### Results for crystals that contain silicon: minimum direct gaps

Below are calculated minimum direct gaps for 11 crystals that contain silicon. The values come from RPBE calculations run in Quantum ESPRESSO. Before these calculations, all structures were relaxed with PBE. The mean atomic mass is not a result of the calculations. It follows from the formula.

| crystal | structure | mean atomic mass (u) | minimum direct gap (eV) |
|---|---|---|---|
| Si2Sn | I-4m2 | 58 | 0.38 |
| SrSc2Si2 | P4mm | 47 | 0.71 |
| HfSiO4 | Ima2 | 45 | 4.49 |
| SnSiO4 | Cc | 35 | 2.91 |
| Zr2TiSiO8 | Cmm2 | 32 | 2.22 |
| ZnSiO3 | C2/m | 28 | 2.88 |
| Si3SnO8 | C2/m | 28 | 3.18 |
| TiSiC2 | R3m | 25 | 1.43 |
| TiSiO4 | Cc | 23 | 3.90 |
| SiO2 | rutile | 20 | 5.11 |
| SiO2 | P6_222 | 20 | 5.88 |

- SiO2 (P6_222) has the largest minimum direct gap in the table (5.88 eV), and Si2Sn has the smallest minimum direct gap (0.38 eV).
- Minimum direct gap and mean atomic mass mostly move in opposite directions in this set.
- The trend does not hold for HfSiO4 compared with TiSiC2. With a minimum direct gap of 4.49 eV against 1.43 eV, HfSiO4 still has the higher mean atomic mass, 45 u against 25 u.
- The mean minimum direct gap is 3.82 eV for the 8 crystals that contain oxygen and 0.84 eV for all others.